# Density of states near the Fermi level and Fermi velocity of crystals with the hcp structure

The density of states near the Fermi level and Fermi velocity shown for these 7 crystals with the hcp structure are calculated values, obtained with PBE+D3(BJ) in VASP.

| crystal | DOS within 0.2 eV of the Fermi level (states/eV per atom) | mean Fermi velocity (×10⁵ m/s) |
|---|---|---|
| Cd | 0.302 | 11.655 |
| Bi | 0.616 | 11.533 |
| Mg | 0.391 | 9.179 |
| Li | 0.473 | 7.559 |
| Al | 0.402 | 14.774 |
| Sn | 0.517 | 12.620 |
| Sb | 0.662 | 11.303 |

In this table, density of states near the Fermi level and Fermi velocity show no clear relation. At the top stands Al, whose Fermi velocity of 14.774 ×10⁵ m/s is the highest in the table. At the other end lies Li, at 7.559 ×10⁵ m/s.